**Table: band gaps of crystals that contain gallium**

Here are band gaps for 8 crystals that contain gallium. None of these are measured. They were calculated with PBEsol in FLEUR MaX-R8.1. The mean atomic mass is not a calculated result. It follows from the formula. The band gaps here come from PBEsol. Such gaps are usually smaller than measured ones.

| crystal | structure | band gap (eV) | mean atomic mass (u) |
|---|---|---|---|
| GaTlSb2 | P4/mmm | 0.000 | 129.41 |
| AlGa3P4 | P3m1 | 1.349 | 45.01 |
| BaGa2 | P4/nmm | 0.000 | 92.26 |
| GaCoCu2 | Heusler | 0.000 | 63.94 |
| GaInN2 | Pmc2_1 | 0.488 | 53.14 |
| Sc2AlGaN4 | P4/mmm | 0.351 | 30.33 |
| GaInO3 | P6_3/mmc | 1.495 | 46.51 |
| LiGaC | half-Heusler | 0.933 | 29.56 |

Sort the crystals by mean atomic mass. The band gap then mostly falls along the list. So a higher mean atomic mass tends to go with a smaller band gap. Compare GaInO3 with Sc2AlGaN4. GaInO3 has the higher mean atomic mass: 46.51 u against 30.33 u. Its band gap is larger, though: 1.495 eV against 0.351 eV.